**Crystals that contain sulfur: band gap, effective electron mass, formation energy and effective hole mass**

The following table holds calculated band gap, effective electron mass, formation energy and effective hole mass for 17 crystals that contain sulfur. CP2K was used with optB88-vdW for all of them.

```
crystal       structure  band gap (eV)  electron mass (mₑ)  formation energy (eV/atom)  hole mass (mₑ)
Au2GeS3              Cc           0.31                0.21                      -0.152           0.404
PtSn3Se3S5           Pm           0.32                0.54                      -0.435           0.549
Zn3HgSeS3          P3m1           0.56                0.09                      -0.716           0.267
Ge5Te2SeS2         I4mm           0.57                0.26                      -0.241           0.228
Ge2Sn2TeSe2S         Pm           0.57                0.30                      -0.344           0.315
Zn3Cd3Se5S         P3m1           0.58                0.07                      -0.679           0.225
Ge3PbSe2S2         Imm2           0.76                0.84                      -0.416           0.246
ZnCd3SeS3            Cm           0.82                0.10                      -0.772           0.281
In2CdS4          spinel           0.86                0.09                      -0.791           1.022
WMoS4              Pmma           0.90                0.67                      -1.059           0.749
Ge3SnSe2S2           Pm           1.02                0.38                      -0.429           0.572
Ba3GeS4           Pm-3m           1.16                0.23                      -1.790           0.568
Zn3CdSeS3          P3m1           1.16                0.12                      -0.852           0.324
BaZrS3             P3m1           1.21                0.90                      -1.871           0.944
MgPbS2              R3m           1.22                0.55                      -1.031           0.735
LaTlS2             R-3m           1.90                1.10                      -1.729           0.392
Al2CdS4          spinel           2.45                0.17                      -1.220           0.707
```

Crystals with a higher formation energy mostly have a smaller band gap. The tendency does not hold for Ge3PbSe2S2 and Zn3HgSeS3. The formation energy of Ge3PbSe2S2 is -0.416 eV/atom, that of Zn3HgSeS3 is -0.716 eV/atom. The band gap of Ge3PbSe2S2 is 0.76 eV, that of Zn3HgSeS3 is 0.56 eV, so it is larger for Ge3PbSe2S2. Ge3SnSe2S2 and ZnCd3SeS3 are another exception. Ge3SnSe2S2 has the higher formation energy, with -0.429 eV/atom against -0.772 eV/atom. Yet its band gap of 1.02 eV is larger than that of ZnCd3SeS3, which is 0.82 eV. The formation energy ranges from -1.871 eV/atom for BaZrS3 to -0.152 eV/atom for Au2GeS3.

Calculations of this kind do not show whether all of these crystals can be made. Some of them exist only on paper.